Calculated values of distance to the site's neighbours and change in volume per atom for 9 point defects in crystals that contain tellurium follow. All runs used MACE-MPA-0 in MACE.

```
crystal     crystal structure                      defect  mean distance to neighbours (Å)  change in volume (%)
Sb2Te3                   Immm                    16.7% Bi                            3.210                  2.66
PdTe                NiAs type                    4.17% Bi                            3.077                  2.10
CdHgTeS                  Pmm2  Bi-doped, cell of 32 atoms                            2.909                  1.58
MgMnTe2                 P-4m2  Ag-doped, cell of 32 atoms                            2.817                  0.04
GaIn2Te2Se               P3m1  Si-doped, cell of 24 atoms                            2.818                 -0.17
ZnTe              zinc blende                     3.7% Ga                            2.703                 -0.20
CdHg5Te6                   P1                    8.33% Bi                            3.002                 -0.48
Cd6Te2Se3S               P3m1                    16.7% Ga                            2.660                 -1.09
MgCdHgTe3                P3m1                    16.7% Cu                            2.639                 -1.72
```

Change in volume per atom and distance to the site's neighbours mostly rise together here. One exception: Ag-doped MgMnTe2 has a larger change in volume per atom than CdHg5Te6 with 8.33% Bi (0.04 % against -0.48 %), while its distance to the site's neighbours is smaller (2.817 Å against 3.002 Å).